# Estimated Vickers hardness, Debye temperature and Poisson's ratio of crystals that contain arsenic

For 8 crystals that contain arsenic, the table gives the estimated Vickers hardness, Debye temperature and Poisson's ratio as calculated with PET-OMAD-S. The calculations were run in UPET.

| crystal | structure | estimated Vickers hardness (GPa) | elastic Debye temperature (K) | Poisson's ratio |
|---|---|---|---|---|
| GaIn3As4 | P-4m2 | 3.87 | 239.0 | 0.294 |
| Al2Ga2InSb4As | C2 | 3.88 | 244.7 | 0.281 |
| Al2SbAs | Pmc2_1 | 4.58 | 307.8 | 0.276 |
| AlGa2As3 | I-4m2 | 5.55 | 324.6 | 0.261 |
| Ga3AsPN | Imm2 | 7.22 | 387.5 | 0.283 |
| Al2AsP | P2_1/m | 5.04 | 395.1 | 0.285 |
| GaB2SbAs2 | P3m1 | 8.52 | 400.5 | 0.242 |
| Al5As3P2 | Cm | 5.73 | 408.3 | 0.280 |

Looking down the columns, the crystals with the higher Debye temperature usually also have the higher estimated Vickers hardness. Al2AsP and AlGa2As3 go against this. The Debye temperature of Al2AsP is higher (395.1 K against 324.6 K), but its estimated Vickers hardness is lower than that of AlGa2As3 (5.04 GPa against 5.55 GPa).

The estimated Vickers hardness ranges from 3.87 GPa for GaIn3As4 to 8.52 GPa for GaB2SbAs2. The 5 crystals that contain aluminium have a mean estimated Vickers hardness of 4.96 GPa, the others one of 6.54 GPa.